Calculated shear modulus, bulk modulus and density of crystals of three elements

Please find below the shear modulus, bulk modulus and density of 14 crystals of three elements, which I calculated with PBE in the unnamed plane-wave code.

| crystal | structure | shear modulus (GPa) | bulk modulus (GPa) | density (g/cm³) |
|---|---|---|---|---|
| KGaF4 | I-4m2 | 7.5 | 18.05 | 2.95 |
| Cd3TeS2 | I-4m2 | 15.4 | 46.00 | 5.02 |
| ZnNiSe2 | R-3m | 30.5 | 82.94 | 6.73 |
| Al2SbP | R3m | 35.7 | 61.26 | 3.40 |
| AlInP2 | P3m1 | 37.0 | 69.75 | 3.60 |
| Ba3SrO4 | Pm-3m | 38.6 | 72.08 | 5.65 |
| Sc4Al3Cu | Im-3m | 41.5 | 78.82 | 3.53 |
| MnHgO3 | cubic perovskite | 57.1 | 176.67 | 9.17 |
| ZnGe2O5 | Cmcm | 62.6 | 166.17 | 5.40 |
| ScGa3O6 | R3 | 78.2 | 186.71 | 5.52 |
| MgTiO3 | R-3 | 83.9 | 160.35 | 3.79 |
| Al5InN6 | P31m | 106.3 | 179.96 | 4.05 |
| Ta4SiC3 | Pm-3m | 157.1 | 257.65 | 12.92 |
| Ta3W2C5 | Immm | 200.9 | 340.47 | 14.78 |

There is a general tendency for the bulk modulus to be higher where the density is higher. An exception can be seen in Cd3TeS2, whose density (5.02 g/cm³) is higher than that of Sc4Al3Cu (3.53 g/cm³), while its bulk modulus (46.00 GPa) is lower than that of Sc4Al3Cu (78.82 GPa). Another exception is ZnNiSe2, whose density of 6.73 g/cm³ is higher than that of Al5InN6 (4.05 g/cm³), while its bulk modulus (82.94 GPa) is nonetheless lower than the value for Al5InN6 (179.96 GPa). At 14.78 g/cm³, the density of Ta3W2C5 is the highest in the table. That of KGaF4, at 2.95 g/cm³, is the lowest.